What this table holds is the elastic constant C44, lattice parameter a, Fermi velocity and longitudinal speed of sound of 6 crystals of the Cu3Au type. None of it is measured: every value comes from PBEsol calculations run in the unnamed code.

| crystal | C44 (GPa) | a (Å) | mean Fermi velocity (×10⁵ m/s) | longitudinal speed of sound (km/s) |
|---|---|---|---|---|
| TiNi3 | 134 | 3.5586 | 2.0 | 6.6 |
| AlPt3 | 131 | 3.8737 | 3.9 | 4.8 |
| InPt3 | 97 | 3.9930 | 3.9 | 4.3 |
| Fe3Pt | 107 | 3.6728 | 3.2 | 4.7 |
| GaPt3 | 112 | 3.8900 | 3.5 | 4.5 |
| PdIr3 | 191 | 3.8400 | 3.7 | 5.2 |

- The elastic constant C44 and the longitudinal speed of sound go the same way on the whole, in that the higher the one, the higher the other, as a rule rather than without fail.
- An exception is GaPt3: its elastic constant C44 is higher than that of Fe3Pt (112 GPa against 107 GPa), yet its longitudinal speed of sound is lower (4.5 km/s against 4.7 km/s).
- If you run down the column, TiNi3 has the highest longitudinal speed of sound at 6.6 km/s, and InPt3 has the lowest at 4.3 km/s.
- Take AlPt3 4.8 km/s, GaPt3 4.5 km/s, InPt3 4.3 km/s: only one element changes, down its group, and the longitudinal speed of sound drops steadily along the way.